Density, volume per atom and formation energy of crystals of space group P-3m1

I ran MACE-MPA-0 calculations in MACE 0.3.16 for 19 crystals of space group P-3m1, and the table collects their density, volume per atom and formation energy. The mean atomic mass needs no calculation and follows directly from each formula.

```
crystal     mean atomic mass (u)  density (g/cm³)  volume per atom (Å³)  formation energy (eV/atom)
SiCO4                       17.3              2.1                 13.76                       -1.52
Ti8Al2C3N3                  32.2              4.6                 11.72                       -1.17
Cr2CN                       32.5              5.7                  9.44                       -0.26
Mg2SnO4                     33.0              4.4                 12.52                       -2.21
YSc5N6                      33.1              4.6                 12.07                       -1.89
AlMoN2                      37.7              6.7                  9.37                       -0.67
Co2NiSi6                    38.3              4.9                 13.08                       -0.46
Zr3HfV2N6                   53.2              7.8                 11.28                       -1.19
ZrHf2O6                     60.5              9.1                 11.07                       -3.59
LaAl2Ge2                    67.6              5.0                 22.68                       -0.48
LaLuO3                      72.4              8.3                 14.55                       -3.61
SiSn                        73.4              4.4                 27.41                        0.15
LiAgSn2                     88.1              6.2                 23.62                       -0.10
PdPtS2                      91.4              9.0                 16.90                       -0.08
Fe5CoTe6                    92.0              8.3                 18.32                        0.03
GeSn2Te3                   115.5              6.2                 30.72                       -0.24
CuPtSn2                    124.0             10.2                 20.29                       -0.33
Ta3Cu2                     134.0             13.4                 16.54                        0.45
RhIr                       147.6             17.2                 14.26                        0.05
```

I see a general tendency for a higher mean atomic mass to go with a larger volume per atom. RhIr does not fit the trend. Compared with SiSn, its mean atomic mass is higher (147.6 u against 73.4 u), while its volume per atom is smaller (14.26 Å³ against 27.41 Å³). LaLuO3 and SiSn have nearly the same mean atomic mass (72.4 u and 73.4 u), but clearly different volumes per atom (14.55 Å³ and 27.41 Å³). Of all entries, GeSn2Te3 has the largest volume per atom, at 30.72 Å³, and AlMoN2 has the smallest, at 9.37 Å³.